Computed mean nearest-neighbour distance, Young's modulus, bulk modulus and Poisson's ratio for crystals of space group P-3m1

For 8 crystals of space group P-3m1, the mean nearest-neighbour distance, Young's modulus, bulk modulus and Poisson's ratio were calculated with SevenNet-l3i5+D3(BJ) in SevenNet. The results are given in the following table.

| crystal | mean nearest-neighbour distance (Å) | Young's modulus (GPa) | bulk modulus (GPa) | Poisson's ratio |
|---|---|---|---|---|
| Ba3Hf2SnO9 | 2.2578 | 244.5 | 157.6 | 0.2415 |
| LuScAl2O6 | 1.9195 | 243.0 | 194.6 | 0.2918 |
| ScGa2InO6 | 1.9894 | 198.4 | 178.3 | 0.3145 |
| CeCuSiH | 2.1150 | 118.1 | 110.4 | 0.3216 |
| ScGaIn2O6 | 2.0466 | 165.0 | 157.9 | 0.3258 |
| Na3LiS4 | 2.4785 | 31.5 | 30.5 | 0.3280 |
| ScGaCu2O4 | 1.8944 | 127.1 | 154.8 | 0.3632 |
| GaInCu2O4 | 1.9086 | 120.6 | 148.2 | 0.3643 |

Of the crystals in the table, GaInCu2O4 has the highest Poisson's ratio, at 0.3643, and Ba3Hf2SnO9 has the lowest, at 0.2415. The Young's modulus tends to decrease as the Poisson's ratio increases. Crystals whose Poisson's ratio is higher mostly show a lower Young's modulus. One exception is ScGaCu2O4, compared with CeCuSiH. Although the Poisson's ratio of ScGaCu2O4 is higher (0.3632 against 0.3216), its Young's modulus (127.1 GPa) is higher than that of CeCuSiH (118.1 GPa). Another case of this kind is found in GaInCu2O4 and Na3LiS4. The Poisson's ratio of GaInCu2O4, 0.3643, is higher than that of Na3LiS4, 0.3280. Nevertheless, the Young's modulus of GaInCu2O4 (120.6 GPa) is higher than that of Na3LiS4 (31.5 GPa). For the 3 crystals in the table that contain copper, the mean Poisson's ratio amounts to 0.3497. The remaining crystals average 0.3003.